### Computed values for strontium-doped crystals that contain oxygen: maximum gap near the Fermi level, distance to the site's neighbours and change in volume per atom

For 8 strontium-doped crystals that contain oxygen, we collect here the maximum gap near the Fermi level, distance to the site's neighbours and change in volume per atom as calculated with r2SCAN using VASP 6.6.1.

```
crystal    crystal structure                      defect  max. gap near the Fermi level (eV)  mean distance to neighbours (Å)  change in volume (%)
Ba2H3NO6               P-62m  Sr-doped, cell of 24 atoms                                2.96                            2.816                  -3.8
BaO2                  I4/mmm  Sr-doped, cell of 24 atoms                                2.80                            2.692                  -1.8
K2MoO4                  C2/m  Sr-doped, cell of 28 atoms                                3.64                            2.574                  -0.9
LaCrO3                  R-3c  Sr-doped, cell of 40 atoms                                2.28                            2.700                  -0.7
Ba2ZrHfO6              Fm-3m  Sr-doped, cell of 40 atoms                                3.93                            2.928                  -0.5
LaY2AlO6                  R3  Sr-doped, cell of 30 atoms                                4.46                            2.498                   0.7
LaNbO4                  C2/c  Sr-doped, cell of 24 atoms                                4.63                            2.570                   2.1
MgO                rock salt  Sr-doped, cell of 54 atoms                                5.41                            2.299                   3.6
```

- There is a general trend for the change in volume per atom to be smaller where the distance to the site's neighbours is larger.
- Not every crystal follows this pattern. Compare Sr-doped Ba2ZrHfO6 and Sr-doped BaO2, whose distance to the site's neighbours values are 2.928 Å and 2.692 Å, respectively. Although the distance to the site's neighbours of Sr-doped Ba2ZrHfO6 is larger, its change in volume per atom (-0.5 %) is larger than that of Sr-doped BaO2 (-1.8 %).
- Compare Sr-doped K2MoO4 (distance to the site's neighbours 2.574 Å, change in volume per atom -0.9 %) with Sr-doped LaNbO4 (distance to the site's neighbours 2.570 Å, change in volume per atom 2.1 %): nearly equal in distance to the site's neighbours, yet clearly apart in change in volume per atom.